The following table contains 8 crystals of three elements. For each, the Fermi velocity and mean nearest-neighbour distance were computed with r2SCAN in VASP.

| crystal | mean Fermi velocity (×10⁵ m/s) | mean nearest-neighbour distance (Å) |
|---|---|---|
| Li2MgIn (Heusler) | 10.606 | 2.876 |
| Li2AlAg (F-43m) | 10.489 | 2.716 |
| Al2CuRh (P4/mmm) | 7.399 | 2.571 |
| LiMg2Tl (Heusler) | 7.047 | 2.982 |
| HfWN2 (P4/mmm) | 6.014 | 2.210 |
| MgGeSb2 (P3m1) | 3.222 | 2.670 |
| TiVC (P3m1) | 2.314 | 2.060 |
| Co2SO (P-6m2) | 2.214 | 2.170 |

No crystal in the table exceeds the Fermi velocity of Li2MgIn, which is 10.606 ×10⁵ m/s, and none falls below that of Co2SO, which is 2.214 ×10⁵ m/s. Crystals with a larger mean nearest-neighbour distance tend to have a higher Fermi velocity as well, although the relation is not strict. Not every pair follows the trend, however. LiMg2Tl has a larger mean nearest-neighbour distance than Li2AlAg, with 2.982 Å compared with 2.716 Å, but its Fermi velocity of 7.047 ×10⁵ m/s is lower than the 10.489 ×10⁵ m/s of Li2AlAg. For the 3 crystals that contain lithium, the Fermi velocity averages 9.381 ×10⁵ m/s. The corresponding figure for the other crystals is 4.233 ×10⁵ m/s.